# Crystals that contain strontium: band gaps

These 11 crystals that contain strontium are listed with their band gaps, which we calculated with SCAN in VASP. Before these calculations, the structures had been relaxed with r2SCAN. The mean atomic mass column comes from the formula alone, not from the calculations.

```
crystal               structure  mean atomic mass (u)  band gap (eV)
SrBi                       Cmcm                148.30           0.00
BaSr2Hf4PbO12            P4/mmm                 71.29           3.87
SrHfO3                   I4/mcm                 62.82           4.58
SrS                   rock salt                 59.84           2.91
Sr2TaRuO6                P4/mmm                 55.33           0.00
Sr2ZrNbO6                P4/mmm                 45.54           0.00
Sr3CaSi8                   C222                 43.97           0.00
Sr2TiSnO6                P4/mmm                 43.78           2.33
SrRu2O6                   P-31m                 42.86           0.00
SrTiO3         cubic perovskite                 36.70           2.27
SrCaTi2O6                  Amm2                 31.94           2.54
```

In this table, band gap and mean atomic mass show no clear relation.